# A table of minimum direct gaps for crystals that contain potassium

Collected here are the minimum direct gaps of 8 crystals that contain potassium, as obtained from r2SCAN+rVV10 calculations in VASP 6.6.1. Structural relaxation had already been done with PBEsol, and the calculations use those structures. As for the mean atomic mass, it follows from the formula rather than from the calculations.

```
crystal,structure,mean atomic mass (u),minimum direct gap (eV)
KCNO,Pbcm,20.28,5.24
KCSN,Pbcm,24.29,4.39
K2LiVS4,Fddd,33.04,1.78
KLiTa2O6,Pmm2,50.39,2.76
KInS2,R-3m,54.51,2.75
KLiBi2O6,R3,56.00,0.47
KLaHf2O6,Amm2,63.10,4.35
KCdSb,P6_3mc,91.09,0.32
```

KCNO has the largest minimum direct gap in the table, 5.24 eV, and KCdSb the smallest minimum direct gap, 0.32 eV. A tendency can be seen for the minimum direct gap to be smaller in crystals whose mean atomic mass is higher. An exception to the tendency is found in KLaHf2O6 and K2LiVS4, where the mean atomic mass is higher for KLaHf2O6 (63.10 u versus 33.04 u) while the minimum direct gap of KLaHf2O6 is larger (4.35 eV versus 1.78 eV). The 3 crystals that contain lithium have a mean minimum direct gap of 1.67 eV, the others one of 3.41 eV.

Some of these crystals exist only on paper, and calculations like these do not show which of them can be made.